For 13 films with (100) faces, the mean nearest-neighbour distance, ionisation energy and electron affinity were calculated with LDA, using SIESTA, and are given below.

```
crystal               crystal structure                     film  mean nearest-neighbour distance (Å)  ionisation energy (eV)  electron affinity (eV)
K5Ba2Sb3(100)                    I4/mmm                   11.6 Å                               3.4079                   2.009                     1.7
Al2Ga2In2Sb3As3(100)                  –   8 Å, Sb at the surface                               2.5115                   4.458                     4.0
ZnO(100)                       P4_2/mnm                    5.5 Å                               1.8515                   5.660                     3.9
Y3P3Se2O10(100)                       –  10 Å, Se at the surface                               1.7401                   4.587                     2.9
Pb2SeS(100)                      P4/nmm                    8.6 Å                               2.7975                   4.694                     3.7
GeSnO4(100)                        Cmmm                    9.8 Å                               1.9137                   7.903                     7.5
ZnSiO3(100)                        C2/m                    5.9 Å                               1.7885                   7.390                     4.4
Cd3Br4F2(100)                    I4/mmm                    7.9 Å                               2.3899                   7.103                     4.7
BaZnAsF(100)                     P4/nmm                    6.3 Å                               2.4807                   3.483                     2.7
GeO2(100)                        rutile                    9.0 Å                               1.8570                   8.597                     6.6
AlGaInAs3(100)                        –   8 Å, As at the surface                               2.4720                   5.128                     4.1
CaMnO3(100)                        Pnma                   10.6 Å                               1.9017                   5.432                     5.3
TiO2(100)                          Pbcn                    4.6 Å                               1.7826                   8.057                     5.0
```

Crystals with a larger electron affinity mostly had a higher ionisation energy as well. The tendency did not hold for CaMnO3(100) and ZnSiO3(100). CaMnO3(100) had an electron affinity of 5.3 eV and an ionisation energy of 5.432 eV, while ZnSiO3(100) had 4.4 eV and 7.390 eV, so the larger electron affinity came with the lower ionisation energy. Splitting the table into the 7 crystals that contain oxygen and the rest gave mean electron affinities of 5.1 eV and 3.5 eV. The electron affinity ranged from 1.7 eV for K5Ba2Sb3(100) to 7.5 eV for GeSnO4(100).